Entries: 6 crystals of space group P4/mmm. For each, Drude plasma energy, Fermi velocity and basal-plane product of resistivity and mean free path as calculated with LDA (VASP 6.6.1). Crystal structures were relaxed with PBEsol before these calculations.

```
crystal  Drude plasma energy (eV)  mean Fermi velocity (×10⁵ m/s)  basal-plane product of resistivity and mean free path (×10⁻¹⁶ Ω m²)
CuIr                        7.536                             3.5                                                                4.053
TiTaGe2                     4.285                             4.0                                                               13.022
CuMo                        7.662                             5.8                                                                4.742
TiNbC2                      5.899                             6.3                                                                9.650
TiTaC2                      6.192                             6.9                                                                9.404
CuAu                        8.279                            10.9                                                                7.979
```

Where the basal-plane product of resistivity and mean free path is larger, the Drude plasma energy is mostly lower. Exception: CuAu has the larger basal-plane product of resistivity and mean free path (7.979 ×10⁻¹⁶ Ω m² vs 4.053 ×10⁻¹⁶ Ω m² for CuIr), but its Drude plasma energy is higher (8.279 eV vs 7.536 eV). Of all entries, TiTaGe2 has the largest basal-plane product of resistivity and mean free path and CuIr the smallest (13.022 ×10⁻¹⁶ Ω m² and 4.053 ×10⁻¹⁶ Ω m²). Averaged over the 3 crystals that contain titanium, the basal-plane product of resistivity and mean free path is 10.692 ×10⁻¹⁶ Ω m². Over the rest it is 5.591 ×10⁻¹⁶ Ω m².